We calculate the density and volume per atom of 10 crystals of four elements with PET-OMat-S in UPET 0.3.1 and collect the values in the table below. We obtain the mean atomic mass from the formula, not from the calculations.

| crystal | structure | density (g/cm³) | mean atomic mass (u) | volume per atom (Å³) |
|---|---|---|---|---|
| Al3Ga3As2N4 | P3m1 | 4.73 | 41.3 | 14.5 |
| CaSbCN | R3m | 3.24 | 47.0 | 24.1 |
| Mn2Al2GaGe | P4mm | 5.66 | 51.0 | 15.0 |
| NiPdRh4S8 | F-43m | 5.82 | 59.5 | 17.0 |
| ZrNi2PtSi4 | Pm | 7.24 | 64.5 | 14.8 |
| Ta3NbV2N6 | P321 | 10.47 | 68.5 | 10.9 |
| AlFe3Mo3Ge | Pm | 8.29 | 69.4 | 13.9 |
| Ta2NbCrN4 | P3m1 | 9.34 | 70.4 | 12.5 |
| CrW2MoC4 | Pmm2 | 11.69 | 70.5 | 10.0 |
| TaNbAsP | Pmn2_1 | 9.34 | 94.9 | 16.9 |

A larger volume per atom tends to go with a lower density. TaNbAsP and Al3Ga3As2N4 go against this tendency: TaNbAsP has the larger volume per atom (16.9 Å³ against 14.5 Å³), yet its density is higher (9.34 g/cm³ against 4.73 g/cm³). TaNbAsP takes up more volume per atom than Al3Ga3As2N4, yet it is denser. The reason is the heavier atoms of TaNbAsP, with a mean atomic mass of 94.9 u compared with 41.3 u, and density is mass per volume. The volume per atom ranges from 10.0 Å³ for CrW2MoC4 to 24.1 Å³ for CaSbCN.

Calculations of this kind do not show whether all of these crystals can be made, and some of them exist only on paper.